The following values are calculated, not measured: shear modulus, bulk modulus and mean nearest-neighbour distance for 19 crystals of four elements, obtained with PET-OMat-S+D3(BJ) in UPET 0.3.1. Note that the mean atomic mass column comes from the chemical formula, not from the calculations.

```
crystal      structure  shear modulus (GPa)  bulk modulus (GPa)  mean atomic mass (u)  mean nearest-neighbour distance (Å)
Bi6Te3Se4S2         Cm                18.02                  36                   134                               2.9026
GaIn3Sb3As        Aem2                21.95                  46                   107                               2.6456
GaIn5Te3Se3         Cm                13.04                  26                   105                               2.6540
In6Te2Se3S          Cm                13.17                  26                   101                               2.6579
AlInBiP            R3m                25.41                  51                    95                               2.5038
W2MoSe3S3           Cm                36.17                  56                    89                               2.4438
NaIn2AgSe4         I-4                 8.46                  39                    85                               2.6334
ZnCd3Se2S2        Pmm2                17.85                  57                    78                               2.4805
Cu2WSe2S2           P2                20.72                  34                    76                               2.2940
AlGaTeSe          P3m1                16.75                  28                    76                               2.5309
ZrHfSeS3            Cm                24.89                  36                    74                               2.5603
Zn5Te2SeS2        Imm2                26.43                  60                    73                               2.4583
Al3GaTe2Se2       P3m1                16.53                  27                    70                               2.5307
Al4SbAs2P        P-42m                36.30                  71                    51                               2.4453
AlB2AsP2          Imm2                79.41                 118                    31                               2.0672
Ca2TiMn2O8        C2/m                57.64                 131                    28                               1.9732
MgZn2Si3N6          Cm                89.64                 167                    27                               1.7809
Mg2ZnSi3N6          Cm                87.18                 161                    24                               1.7819
AlB3P2N2          Imm2                31.07                  57                    19                               1.7018
```

The shear modulus ranges from 8.46 GPa for NaIn2AgSe4 to 89.64 GPa for MgZn2Si3N6. There is a general tendency for the shear modulus to be higher in crystals whose bulk modulus is higher, with some departures. An exception is NaIn2AgSe4: its bulk modulus (39 GPa) is higher than that of AlGaTeSe (28 GPa), yet its shear modulus (8.46 GPa) is lower than that of AlGaTeSe (16.75 GPa). Averaged over the 3 crystals that contain nitrogen, the shear modulus is 69.30 GPa. For the rest of the table the mean is 27.05 GPa.